### Crystals that contain indium: elastic constant C33, elastic constant C12 and mean nearest-neighbour distance

Calculations with PBEsol in GPAW gave the elastic constant C33, elastic constant C12 and mean nearest-neighbour distance of 8 crystals that contain indium. The table shows the results. The mean atomic mass comes from the chemical formula, not from the calculations.

```
crystal      structure  C33 (GPa)  C12 (GPa)  mean nearest-neighbour distance (Å)  mean atomic mass (u)
In3AgSb2Te2      P-4m2       58.4      24.85                                 2.78                 118.9
AlIn2Sb3         I-4m2       67.5      21.93                                 2.74                 103.7
ZnIn2Se4         P-42m       54.3      30.83                                 2.50                  87.3
In3As2N          I-4m2       90.5      44.42                                 2.43                  84.7
GaInAs2          I-42d       91.5      47.94                                 2.51                  83.6
CuInS2           P-4m2       96.9      42.55                                 2.34                  60.6
InAlN2          P4/mmm      344.6      68.45                                 2.20                  42.5
Sc5InN6         P4/mmm      381.5      93.84                                 2.22                  35.3
```

The elastic constant C12 and the mean atomic mass tend to move in opposite directions. A higher elastic constant C12 usually goes with a lower mean atomic mass. An exception is In3AgSb2Te2. Its elastic constant C12 of 24.85 GPa is higher than the 21.93 GPa of AlIn2Sb3. Its mean atomic mass of 118.9 u is higher than the 103.7 u of AlIn2Sb3. Among these crystals, 3 contain nitrogen. Their mean elastic constant C12 is 68.90 GPa. For the rest it is 33.62 GPa.